Table: minimum direct gap and ionisation energy of films that contain oxygen

This table holds the calculated minimum direct gap and ionisation energy of 11 films that contain oxygen. The calculations were done in VASP 6.6.1 at the r2SCAN level. Before these calculations, all structures were relaxed with PBEsol.

```
crystal           crystal structure                    film  minimum direct gap (eV)  ionisation energy (eV)
Y2TeO2(100)                  I4/mmm                   3.9 Å                    1.572                    4.65
AgIO4(100)                    I-42m                  10.4 Å                    0.687                    6.93
LaCO(010)                      C2/m                   7.9 Å                    3.323                    4.72
La2ScAlO6(11-20)                R-3                  11.1 Å                    4.369                    6.18
GeSnO4(001)                 P-42_1m                   6.1 Å                    1.963                    8.29
SiO2(100)                    Pna2_1                  10.2 Å                    2.851                    7.17
ZrTiO4(100)                  Pmn2_1                   7.8 Å                    4.336                    7.67
CaSb2O6(11-20)                P-31m                  10.5 Å                    2.321                    7.54
ZrO2(100)                  P4_2/nmc                   9.0 Å                    3.578                    5.32
SnO2(001)                         –  8 Å, Sn at the surface                    1.002                    6.72
Li2CO3(001)                    C2/c                  11.2 Å                    5.857                    6.47
```

Knowing the minimum direct gap of a crystal here does not tell you much about its ionisation energy. A similar minimum direct gap does not guarantee a similar ionisation energy. La2ScAlO6(11-20) and ZrTiO4(100) have 4.369 eV and 4.336 eV, but 6.18 eV and 7.67 eV.